Take 10 point defects in crystals that contain selenium. Their maximum gap near the Fermi level, maximum shift of a host atom and defect formation energy were worked out with PBE+D3(BJ) in VASP, and that is what the table shows.

<table>
<tr><th>crystal</th><th>crystal structure</th><th>defect</th><th>max. gap near the Fermi level (eV)</th><th>max. shift of a host atom (Å)</th><th>defect formation energy (eV)</th></tr>
<tr><td>WSe2</td><td>P6_3/mmc</td><td>Se-on-W antisite, cell of 24 atoms</td><td>0.365</td><td>0.15</td><td>5.64</td></tr>
<tr><td>ScSbTe2Se</td><td>R3m</td><td>Se vacancy, cell of 34 atoms</td><td>0.467</td><td>0.14</td><td>4.05</td></tr>
<tr><td>Mo2SeS3</td><td>P3m1</td><td>Se vacancy, cell of 23 atoms</td><td>0.231</td><td>0.06</td><td>2.74</td></tr>
<tr><td>Mg3H4Se5</td><td>P-3m1</td><td>Cu interstitial, cell of 37 atoms</td><td>1.198</td><td>1.62</td><td>1.98</td></tr>
<tr><td>AlSbSe3</td><td>P3m1</td><td>Se vacancy (next to 3 Sb), cell of 34 atoms</td><td>0.367</td><td>0.19</td><td>1.52</td></tr>
<tr><td>W2Se3S</td><td>P-6m2</td><td>Se-on-S antisite, cell of 36 atoms</td><td>0.630</td><td>0.05</td><td>0.52</td></tr>
<tr><td>Al2SeS</td><td>R3m</td><td>Se-on-S antisite, cell of 28 atoms</td><td>1.234</td><td>0.07</td><td>0.48</td></tr>
<tr><td>WMo3Se8</td><td>Pmm2</td><td>W-on-Mo antisite (site 1 of 3), cell of 24 atoms</td><td>0.761</td><td>0.00</td><td>0.36</td></tr>
<tr><td>W2SeS3</td><td>P3m1</td><td>S-on-Se antisite (site 1 of 2), cell of 36 atoms</td><td>0.716</td><td>0.03</td><td>-0.65</td></tr>
<tr><td>Mo4Te2Se5S</td><td>Pm</td><td>S-on-Te antisite (site 1 of 2), cell of 24 atoms</td><td>0.577</td><td>0.05</td><td>-1.29</td></tr>
</table>

There is a tendency here: where the maximum shift of a host atom is larger, the defect formation energy is usually higher too. The tendency does not hold for every pair. The Cu interstitial in Mg3H4Se5 has the larger maximum shift of a host atom (1.62 Å against 0.15 Å for the Se-on-W antisite in WSe2), yet its defect formation energy of 1.98 eV is lower than that of the Se-on-W antisite in WSe2, at 5.64 eV. Averaged over the 5 crystals that contain sulfur, the defect formation energy is 0.36 eV. For the remaining ones it is 2.71 eV. Of all the crystals here, the defect formation energy is highest for the Se-on-W antisite in WSe2 (5.64 eV) and lowest for the S-on-Te antisite in Mo4Te2Se5S (-1.29 eV). Here the defects carry no charge, and their energies assume atoms are exchanged with the pure elements.